### Computed density of states near the Fermi level and surface energy, films with (001) faces

The data set covers 17 films with (001) faces. Their density of states near the Fermi level and surface energy are computed values, from PBEsol calculations run in VASP 6.6.1.

```
crystal        crystal structure    film  DOS within 0.2 eV of the Fermi level (states/eV per atom)  surface energy (J/m²)
Fe(001)                      bcc  10.1 Å                                                      1.196                    3.0
Zr2TiN3(001)                Immm  14.1 Å                                                      0.473                    2.9
Co2MoB4(001)                Immm  12.3 Å                                                      0.412                    2.7
Ta2WSi6(001)                C222  19.6 Å                                                      0.496                    2.5
MoSi(001)                  P2_13   7.3 Å                                                      0.750                    2.5
NiSi(001)                   Pmmn  14.0 Å                                                      0.406                    2.1
Pt4Ru(001)                  Immm  20.7 Å                                                      1.174                    2.1
Ni2RuSi6(001)               Immm   5.8 Å                                                      0.486                    1.9
TiCu2(001)                  Cmcm   4.4 Å                                                      0.801                    1.8
Hf2NbN3(001)                Cmcm   8.9 Å                                                      0.393                    1.6
AlAu(001)                   Pnma   6.3 Å                                                      0.345                    1.3
Ni2AuSn(001)                Cmcm   8.6 Å                                                      0.693                    1.3
Ni2SiGe(001)                P2_1   9.2 Å                                                      0.315                    1.0
LaSb(001)              rock salt  16.1 Å                                                      0.117                    0.6
BaPb(001)                   Cmcm   7.2 Å                                                      0.966                    0.5
In(001)                   I4/mmm  14.0 Å                                                      0.497                    0.5
CuS2(001)                   Pa-3   5.7 Å                                                      0.826                    0.3
```

Of the crystals listed, CuS2(001) has the lowest surface energy (0.3 J/m²) and Fe(001) the highest (3.0 J/m²). No consistent link between surface energy and density of states near the Fermi level is apparent in these data.